Calculated minimum optical phonon frequency, effective electron mass, lattice parameter a and effective hole mass of crystals of space group P6_3mc

For 8 crystals of space group P6_3mc, the minimum optical phonon frequency, effective electron mass, lattice parameter a and effective hole mass were calculated with PBE+D3(BJ), using the unnamed code. The results are given in the table below.

| crystal | min. optical phonon at Γ (cm⁻¹) | electron mass (mₑ) | a (Å) | hole mass (mₑ) |
|---|---|---|---|---|
| WTeSe | 27.5 | 0.42 | 3.387 | 0.95 |
| WSeS | 28.0 | 0.47 | 3.215 | 0.71 |
| AlS | 19.1 | 0.57 | 3.544 | 0.62 |
| GaS | 15.5 | 0.49 | 3.591 | 0.40 |
| GaInS2 | 21.1 | 0.16 | 3.725 | 0.31 |
| InS | 14.0 | 0.14 | 3.882 | 0.25 |
| GaSe | 12.8 | 0.11 | 3.771 | 0.22 |
| GaInSe2 | 17.7 | 0.08 | 3.892 | 0.14 |

In most cases, a larger effective hole mass goes together with a smaller lattice parameter a. Compare WTeSe and WSeS: the effective hole mass is larger for WTeSe (0.95 mₑ as opposed to 0.71 mₑ), yet the lattice parameter a of WTeSe is larger, at 3.387 Å against 3.215 Å.

The series AlS 0.62 mₑ, GaS 0.40 mₑ, InS 0.25 mₑ replaces one element by the next one down its group. The effective hole mass decreases at every step. The mean effective hole mass is 0.27 mₑ for the 4 crystals that contain gallium, and 0.63 mₑ for all the others.